Calculated Poisson's ratio and Fermi velocity are given here for 8 crystals with the bcc structure. The method is PBEsol, and the program is VASP 6.6.1.

| crystal | Poisson's ratio | mean Fermi velocity (×10⁵ m/s) |
|---|---|---|
| Sr | 0.26 | 2.897 |
| V | 0.42 | 4.091 |
| Cs | 0.35 | 5.363 |
| Cr | 0.30 | 5.404 |
| Rb | 0.36 | 7.349 |
| Li | 0.36 | 8.327 |
| Na | 0.34 | 10.744 |
| Sb | 0.33 | 14.711 |

In this table the Poisson's ratio and the Fermi velocity show no clear relation. The Fermi velocity is highest for Sb (14.711 ×10⁵ m/s). It is lowest for Sr (2.897 ×10⁵ m/s).